**Work function, surface energy and mean nearest-neighbour distance for films that contain calcium**

For each of 6 films that contain calcium, the work function, surface energy and mean nearest-neighbour distance were calculated using PBE as implemented in CP2K 2026.2, and the results are collected in the following table.

<table>
<tr><th>crystal</th><th>crystal structure</th><th>film</th><th>work function (eV)</th><th>surface energy (J/m²)</th><th>mean nearest-neighbour distance (Å)</th></tr>
<tr><td>CaSi2(11-20)</td><td>CdI2 type</td><td>5.8 Å</td><td>4.3</td><td>0.827</td><td>2.668</td></tr>
<tr><td>CaSiGe(11-20)</td><td>R3m</td><td>7.8 Å</td><td>3.3</td><td>0.934</td><td>2.612</td></tr>
<tr><td>CaHfTeO2(100)</td><td>I4mm</td><td>5.7 Å</td><td>3.4</td><td>1.172</td><td>2.281</td></tr>
<tr><td>CaSi(001)</td><td>Cmcm</td><td>9.7 Å</td><td>3.6</td><td>0.800</td><td>2.751</td></tr>
<tr><td>CaNi2As2(100)</td><td>I4/mmm</td><td>4.1 Å</td><td>4.6</td><td>0.794</td><td>2.406</td></tr>
<tr><td>Ca2N(11-20)</td><td>R-3m</td><td>9.0 Å</td><td>2.0</td><td>0.840</td><td>2.305</td></tr>
</table>

The surface energy and the work function are inversely correlated in this set: a higher surface energy is mostly accompanied by a smaller work function. CaHfTeO2(100) and Ca2N(11-20) depart from this trend: CaHfTeO2(100) has the higher surface energy (1.172 J/m² against 0.840 J/m²), yet its work function is larger (3.4 eV against 2.0 eV). A similar surface energy does not imply a similar work function: CaSi2(11-20) and Ca2N(11-20) have a surface energy of 0.827 J/m² and 0.840 J/m² respectively, whereas their work functions are 4.3 eV and 2.0 eV.